# Change in volume per atom, substitution energy and distance to the site's neighbours of gallium-doped crystals

For 13 gallium-doped crystals, the change in volume per atom, substitution energy and distance to the site's neighbours were obtained from SevenNet-l3i5 calculations in SevenNet 0.13.0 and are collected in the following table.

| crystal | crystal structure | defect | change in volume (%) | substitution energy (eV) | mean distance to neighbours (Å) |
|---|---|---|---|---|---|
| ZrHfSi2O8 | I-4m2 | Ga-doped, cell of 36 atoms | 2.1 | 5.5 | 1.8127 |
| Zn3Al2S6 | R3 | Ga-doped, cell of 33 atoms | 0.3 | 0.6 | 2.3366 |
| Co2NiRuSi8 | P4/mmm | Ga-doped, cell of 24 atoms | 4.2 | 2.2 | 2.5752 |
| GeTe | R3m | Ga-doped, cell of 32 atoms | −0.3 | −0.2 | 3.0840 |
| Al10WMo | P312 | Ga-doped, cell of 36 atoms | 0.2 | 0.4 | 2.8090 |
| SiO2 | C2/c | Ga-doped, cell of 24 atoms | 5.0 | 5.3 | 1.8292 |
| Si3Sn | P3m1 | Ga-doped, cell of 36 atoms | −1.2 | −0.4 | 2.4389 |
| ZnAg2GeTe4 | I-4 | Ga-doped, cell of 32 atoms | −0.1 | −0.7 | 2.6578 |
| AlCuTe2 | I-42d | Ga-doped, cell of 32 atoms | 0.1 | 0.3 | 2.6733 |
| AlCu | C2/m | Ga-doped, cell of 30 atoms | 0.2 | 0.2 | 2.7466 |
| TiTaSi4 | F222 | Ga-doped, cell of 36 atoms | 0.5 | 0.4 | 2.8716 |
| Sc3Ta3Al2N2 | Amm2 | Ga-doped, cell of 30 atoms | −0.5 | −0.4 | 2.9986 |
| ZnHgSe2 | R3m | Ga-doped, −1% biaxial strain in the (0001) plane, cell of 28 atoms | −0.8 | −1.2 | 2.4526 |

A tendency for the change in volume per atom to be larger in crystals whose substitution energy is higher can be seen in the table. An exception is found for Ga-doped Si3Sn and Ga-doped ZnAg2GeTe4. The substitution energy of Ga-doped Si3Sn is higher (−0.4 eV against −0.7 eV), yet its change in volume per atom is smaller (−1.2 % against −0.1 %).

Only neutral defects are treated here. Their energies are referenced to the pure elements, with which atoms are exchanged.